This table contains band gap and effective electron mass of 6 crystals of space group Pm. The values come from PBE calculations run in GPAW 26.7.0. The column for mean atomic mass is computed from the formula alone.

| crystal | band gap (eV) | electron mass (mₑ) | mean atomic mass (u) |
|---|---|---|---|
| Ti2SnPb3O9 | 2.02 | 1.455 | 65.3 |
| Cs2AsPH4O8 | 4.12 | 0.631 | 31.5 |
| Zn2Pb4Te5Se | 0.57 | 0.393 | 139.7 |
| HfSi2Ge3N8 | 2.30 | 0.360 | 40.3 |
| SiGe4SnN8 | 1.72 | 0.252 | 39.2 |
| Li2Al2Se3S | 1.03 | 0.197 | 42.1 |

Of all entries, Cs2AsPH4O8 shows the largest band gap (4.12 eV) and Zn2Pb4Te5Se the smallest (0.57 eV). Band gap and mean atomic mass tend to move in opposite directions here. Crystals with a larger band gap mostly show a lower mean atomic mass. Compared with SiGe4SnN8, Ti2SnPb3O9 has a larger band gap (2.02 eV against 1.72 eV) but a higher mean atomic mass (65.3 u against 39.2 u), contrary to the tendency.